This table holds calculated values of the change in volume per atom and distance to the site's neighbours for 17 point defects in crystals that contain zinc, obtained with PET-OMAD-S in UPET.

```
crystal,crystal structure,defect,change in volume (%),mean distance to neighbours (Å)
ZnO,R3m,20% In,7.355,2.1967
Zn3SeS2,R3m,25% Cl,4.994,2.6113
MgZn3O4,P3m1,16.7% Al,2.850,1.8604
ZnMoO4,P2/c,"P-doped, cell of 48 atoms",2.605,2.1127
ZnCdTe2,P-4m2,"Hg-doped, cell of 32 atoms",1.311,2.8124
ZnSb,Pbca,12.5% Ga,1.000,2.7519
ZnGeSeC,R3m,"Br-doped, cell of 28 atoms",0.831,2.5486
SrZn13,Fm-3c,"Ga-doped, cell of 28 atoms",0.722,2.6258
ZnSnAs2,P-4m2,"Au-doped, cell of 32 atoms",0.641,2.4914
Zn2TeSe,P3m1,"Ag-doped, cell of 36 atoms",0.508,2.6364
TaZnB4,Pmmm,"Ga-doped, cell of 24 atoms",0.227,2.4291
ZnAuP3,C2/m,25% Al,0.172,2.6281
MgZnO2,R-3m,"Al-doped, cell of 28 atoms",-0.001,1.9878
MgZn4O5,I-4m2,12.5% Al,-0.192,1.8046
Zn2Cd3S5,Cm,"Mg-doped, cell of 30 atoms",-0.638,2.4372
Zn2CdS3,P3m1,"Ga-doped, cell of 36 atoms",-0.844,2.2946
HgZnTe2,P6_3mc,25% P,-9.967,2.4471
```

Hg-doped ZnCdTe2 has the largest distance to the site's neighbours in the table, 2.8124 Å, and MgZn4O5 with 12.5% Al has the smallest, 1.8046 Å. We find no clear connection between the change in volume per atom and the distance to the site's neighbours of these crystals. The mean distance to the site's neighbours is 1.8843 Å among the 3 crystals that contain magnesium and 2.5017 Å among the others.